# Crystals of four elements: volume per atom and density

The calculations used PET-OMAD-S as implemented in UPET 0.3.1. They were carried out for 18 crystals of four elements. The table gives the resulting volume per atom and density. Unlike the other columns, the mean atomic mass is fixed by the formula.

| crystal | structure | mean atomic mass (u) | volume per atom (Å³) | density (g/cm³) |
|---|---|---|---|---|
| Sr3Nb4Pb3S16 | C2/m | 68 | 26.36 | 4.3 |
| YScGaN3 | I4mm | 41 | 12.00 | 5.7 |
| Ti2PtMoSi4 | Pm | 62 | 14.34 | 7.2 |
| Ti2SnPbO6 | P4mm | 52 | 12.81 | 6.7 |
| Al3InAs2P2 | P3m1 | 51 | 22.84 | 3.7 |
| HfMoAsC | P3m1 | 90 | 14.08 | 10.7 |
| Zn5CdSe3S3 | Cm | 64 | 21.63 | 4.9 |
| KAgSb2S4 | C2 | 65 | 26.07 | 4.1 |
| Mg4HfSiO8 | C2/m | 31 | 10.71 | 4.8 |
| GaGeSbTe4 | I-4m2 | 111 | 28.23 | 6.5 |
| HgPbSeS | P3m1 | 130 | 31.67 | 6.8 |
| Hf2SiSnO8 | I-4m2 | 53 | 11.84 | 7.4 |
| Ni3PdSi3Ge | Pm | 55 | 12.86 | 7.1 |
| Zn3Be2Se2S3 | R3m | 47 | 18.36 | 4.2 |
| AlIn3As2N2 | C2 | 69 | 19.35 | 5.9 |
| GaInCu2Se4 | I-4 | 78 | 22.77 | 5.7 |
| Zr2WMoN4 | Cm | 65 | 10.94 | 9.8 |
| Ba2Mg4SbAs3 | Cm | 72 | 27.76 | 4.3 |

The volume per atom ranges from 10.71 Å³ for Mg4HfSiO8 to 31.67 Å³ for HgPbSeS. Where the volume per atom is larger, the mean atomic mass is mostly higher too.

Zn3Be2Se2S3 does not fit this pattern when set beside Zr2WMoN4. Its volume per atom is larger, 18.36 Å³ against 10.94 Å³. Its mean atomic mass is lower, 47 u against 65 u. Split the table into the 3 crystals that contain antimony and the others. The mean volume per atom is 27.35 Å³ in the first group. It is 17.50 Å³ in the second.